Band gap and Young's modulus for a set of crystals of space group F-43m that contain oxygen

Listed are 6 crystals of space group F-43m that contain oxygen and their band gap and Young's modulus. The calculations used LDA and were carried out in VASP.

| crystal | band gap (eV) | Young's modulus (GPa) |
|---|---|---|
| Zn4SeO7 | 0.0 | 85.53 |
| Zn4TeO7 | 0.0 | 95.45 |
| Zn4SO7 | 0.0 | 97.61 |
| BaSrZrSnO6 | 4.5 | 248.51 |
| BaSrZrTiO6 | 2.4 | 268.78 |
| BaSrTiSnO6 | 3.1 | 271.38 |

The mean band gap is 0.0 eV for the 3 crystals that contain zinc and 3.3 eV for all others. There is a broad trend in the table. A higher Young's modulus tends to go with a larger band gap, though not in every case. Compare BaSrZrTiO6 with BaSrZrSnO6. With 268.78 GPa against 248.51 GPa, BaSrZrTiO6 has the higher Young's modulus. Its band gap, however, is smaller, at 2.4 eV against 4.5 eV.